For 16 crystals of four elements, we calculated the minimum optical phonon frequency, maximum zone-centre phonon frequency without LO shift and density with MACE-MPA-0, using MACE. The results are collected in the table that follows. The mean atomic mass in the table is not a result of the calculations. It follows directly from the chemical formula.

```
crystal             mean atomic mass (u)  min. optical phonon at Γ (cm⁻¹)  max. phonon at Γ, no LO shift (cm⁻¹)  density (g/cm³)
In2CdGeSb4 (I-42m)                   113                            34.12                                 192.7            5.442
Co4PdPt2Rh (P2/m)                    104                            22.25                                 226.2           12.881
MnFeNi9Pt (P3m1)                      70                            95.93                                 266.4            9.918
CrRuWN3 (P3m1)                        63                           -31.38                                 570.2           10.703
TaNb2VN4 (R-3m)                       59                           -51.35                                 513.2            9.394
NiIrRuSi6 (P3m1)                      58                            48.14                                 343.7            6.481
Sr2NbBiO6 (Pmm2)                      57                           -69.48                                 700.7            5.430
YSc2In3N6 (Cm)                        51                            84.53                                 553.0            6.544
KTi2TaO6 (P4mm)                       41                           -49.91                                 835.3            4.698
LaAl2RuO6 (R32)                       39                          -226.56                                 734.2            6.155
Y2ScTiO6 (I4/m)                       37                          -193.07                                 694.3            5.039
LuSc6AlN8 (Pmm2)                      36                          -166.57                                 645.8            5.311
NaLaTi2O6 (I-42m)                     35                           -95.23                                 806.6            4.975
CuAgH2O2 (P-4m2)                      34                           -70.26                                3483.8            5.421
Sc2InBN4 (Cm)                         34                          -501.52                                 877.9            4.498
CaLaAl2O6 (Fm-3m)                     33                           -82.38                                 733.4            5.008
```

There is a general tendency in the table for a higher mean atomic mass to go along with a higher minimum optical phonon frequency. The tendency does not hold everywhere. Compared with CuAgH2O2, LaAl2RuO6 has a higher mean atomic mass (39 u against 34 u) but a lower minimum optical phonon frequency (-226.56 cm⁻¹ against -70.26 cm⁻¹). The minimum optical phonon frequency ranges from -501.52 cm⁻¹ for Sc2InBN4 up to 95.93 cm⁻¹ for MnFeNi9Pt. In the table of phonon frequencies, a negative number marks an imaginary frequency. Such a value means that the structure is not stable in the form shown.